The table lists the density of states near the Fermi level, mean nearest-neighbour distance and density of 21 crystals of space group P6_3/mmc, which we calculate with HSE06 in the unnamed code. Unlike the other columns, the mean atomic mass depends only on the formula.

```
crystal  DOS within 0.2 eV of the Fermi level (states/eV per atom)  mean nearest-neighbour distance (Å)  mean atomic mass (u)  density (g/cm³)
SrRhAs                                                       0.768                               2.7107                  88.5            6.357
Ti2Al                                                        0.713                               2.6619                  40.9            4.163
Ti2In                                                        0.696                               2.7632                  70.2            6.383
IrRu3                                                        0.677                               2.6364                 123.9           15.386
SrPtAs                                                       0.541                               2.7503                 119.2            8.361
ZrAlNi2                                                      0.541                               2.4982                  58.9            6.785
Cu3Ir                                                        0.511                               2.5995                  95.7           12.714
ZrInNi2                                                      0.502                               2.6017                  80.9            8.464
Ni3Sb                                                        0.481                               2.5769                  74.5            9.921
Co3Si                                                        0.478                               2.4012                  51.2            8.523
GaMo2C                                                       0.455                               2.2615                  68.4            8.703
V2AlN                                                        0.428                               2.1546                  35.7            5.261
Mo3Ge                                                        0.416                               2.6898                  90.1            9.927
V2GaC                                                        0.415                               2.1664                  45.9            6.579
Ni3Sn                                                        0.319                               2.5485                  73.7            9.811
Ni3Ge                                                        0.308                               2.4837                  62.2            9.391
Ni3Si                                                        0.290                               2.4238                  51.0            8.156
Cu3Au                                                        0.248                               2.6172                  96.9           11.969
Ti2AlC                                                       0.239                               2.2884                  33.7            4.085
Cu3Ge                                                        0.218                               2.5943                  65.8            8.563
Hf2InC                                                       0.198                               2.4861                 121.0           11.388
```

Where the density is higher, the mean atomic mass is usually higher too. Co3Si and SrRhAs run against this tendency: Co3Si has the higher density of the two (8.523 g/cm³ against 6.357 g/cm³), yet its mean atomic mass, 51.2 u, is lower than that of SrRhAs, 88.5 u. SrRhAs has heavier atoms than Co3Si, yet it is less dense. Each atom occupies 23.1 Å³ on average, compared with 10.0 Å³ in Co3Si, and this accounts for the difference. The mean density reaches 5.074 g/cm³ among the 4 crystals that contain aluminium and 9.447 g/cm³ among the rest.